The table gives calculated estimated Vickers hardness, lattice parameter a, lattice parameter b and formation energy for 15 crystals of space group Amm2. The calculations were done in VASP 6.6.1 at the PBE level.

| crystal | estimated Vickers hardness (GPa) | a (Å) | b (Å) | formation energy (eV/atom) |
|---|---|---|---|---|
| AlB3SbP3 | 8.83 | 3.277 | 7.415 | 0.156 |
| Al4AsP3 | 6.83 | 3.932 | 7.865 | -0.589 |
| Al4As3P | 6.28 | 4.014 | 8.025 | -0.517 |
| Ga4SbP3 | 6.33 | 4.016 | 8.052 | -0.289 |
| Al4SbP3 | 6.16 | 4.016 | 8.049 | -0.446 |
| AlGa3SbP3 | 6.27 | 4.019 | 8.055 | -0.315 |
| Ga4SbAsP2 | 6.02 | 4.057 | 8.126 | -0.283 |
| Al4SbAsP2 | 5.93 | 4.058 | 8.120 | -0.422 |
| Al2Ga2SbAs2P | 5.74 | 4.106 | 8.218 | -0.328 |
| AlGa3Sb2P2 | 5.56 | 4.137 | 8.276 | -0.242 |
| Al4SbAs3 | 5.46 | 4.144 | 8.291 | -0.377 |
| Ga3InSb2As2 | 4.34 | 4.301 | 8.636 | -0.191 |
| In4SbP3 | 4.00 | 4.328 | 8.681 | -0.160 |
| In4SbAsP2 | 3.80 | 4.369 | 8.749 | -0.170 |
| AlIn3Sb2P2 | 3.83 | 4.390 | 8.687 | -0.163 |

Of all the crystals in the table, AlB3SbP3 has the highest estimated Vickers hardness (8.83 GPa) and In4SbAsP2 the lowest (3.80 GPa). Most of the time, the crystals whose estimated Vickers hardness is higher are the ones whose lattice parameter a is smaller. This does not hold for Ga4SbP3 and Al4As3P, though: the estimated Vickers hardness of Ga4SbP3 is higher (6.33 GPa compared with 6.28 GPa), yet its lattice parameter a is larger than that of Al4As3P (4.016 Å compared with 4.014 Å). The 4 crystals that contain indium have a mean estimated Vickers hardness of 3.99 GPa, compared with 6.31 GPa for the others. The series Al4SbAsP2 5.93 GPa, Ga4SbAsP2 6.02 GPa, In4SbAsP2 3.80 GPa swaps one element for the next one down its group, and the estimated Vickers hardness goes up at some steps and down at others.